Calculated Poisson's ratio and estimated Vickers hardness for crystals of space group Cm

The following table covers 15 crystals of space group Cm and gives their Poisson's ratio and estimated Vickers hardness as calculated with GFN1-xTB in tblite 0.8.0.

| crystal | Poisson's ratio | estimated Vickers hardness (GPa) |
|---|---|---|
| In7AsP6 | 0.3425 | 3.48 |
| SiGe3Sn2 | 0.3322 | 3.83 |
| Si7GeSn4 | 0.3285 | 4.22 |
| Al2GaAs3 | 0.3036 | 4.31 |
| Al2GaIn2P5 | 0.2983 | 4.99 |
| Al5Ga2As6P | 0.2977 | 4.55 |
| Al4Ga2As5P | 0.2948 | 4.64 |
| SiGe3 | 0.2827 | 5.58 |
| Ga6SbAsP4 | 0.2764 | 5.10 |
| Ga2AsP | 0.2762 | 4.99 |
| Al4Ga4As5PN2 | 0.2715 | 5.22 |
| AlGa4As3P2 | 0.2708 | 4.92 |
| AlB3P2N2 | 0.2579 | 14.22 |
| AlB5As2P4 | 0.2179 | 14.04 |
| B6PN5 | 0.1665 | 41.00 |

A higher estimated Vickers hardness usually goes with a lower Poisson's ratio in this set. The trend fails for SiGe3 against AlGa4As3P2: SiGe3 leads in estimated Vickers hardness (5.58 GPa against 4.92 GPa), but its Poisson's ratio is higher (0.2827 against 0.2708). For the 3 crystals that contain boron, the Poisson's ratio averages 0.2141. The rest average 0.2979.